# The ionisation energy and minimum direct gap of films with (311) faces

Listed below are the ionisation energy and minimum direct gap of 6 films with (311) faces, as calculated in the unnamed plane-wave code with r2SCAN.

```
crystal	crystal structure	film	ionisation energy (eV)	minimum direct gap (eV)
Li2O(311)	antifluorite	18.0 Å	4.33	3.3
SrF2(311)	fluorite	10.6 Å	7.23	6.2
CaF2(311)	fluorite	16.3 Å	7.67	6.6
Mg2Si(311)	antifluorite	22.9 Å	3.83	0.2
Cu2O(311)	Pn-3m	3.8 Å	4.96	0.6
Si(311)	diamond	13.1 Å, H-capped	4.99	1.5
```

Crystals with a larger minimum direct gap tend to have a higher ionisation energy as well, although the relation is not strict. Li2O(311) departs from this tendency: its minimum direct gap is larger than that of Cu2O(311) (3.3 eV against 0.6 eV), yet its ionisation energy is lower (4.33 eV against 4.96 eV). Among these crystals, the ionisation energy is highest for CaF2(311) (7.67 eV) and lowest for Mg2Si(311) (3.83 eV).